# Films with (100) faces: electron affinity and band gap

We compute the electron affinity and band gap of 11 films with (100) faces with LDA, using GPAW, and collect the results in the table. A relaxation with r2SCAN precedes these calculations and fixes the structures.

```
crystal	crystal structure	film	electron affinity (eV)	band gap (eV)
GeO2(100)	rutile	4.4 Å	6.26	2.627
GeSnO4(100)	P-42_1m	4.6 Å	6.06	2.443
Cs2PdI6(100)	I4/mmm	17.7 Å	5.59	0.464
CdHg4S5(100)	Imm2	6.2 Å	4.89	0.939
Li2InSbSe4(100)	I-4m2	8.4 Å	4.67	0.248
Ga5As4P(100)	Imm2	7.9 Å	4.22	1.017
GaIn2SbAs2(100)	Imm2	8.6 Å	4.22	0.843
Zn3TeSeS(100)	Imm2	8.1 Å	4.08	1.466
Pb2SeS(100)	P4/nmm	8.6 Å	3.75	1.041
LiC(100)	Immm	9.1 Å	3.02	3.178
BaCdAsF(100)	P4/nmm	8.8 Å	2.89	0.813
```

In this table, the electron affinity and the band gap show no clear relation. The electron affinity ranges from 2.89 eV for BaCdAsF(100) to 6.26 eV for GeO2(100).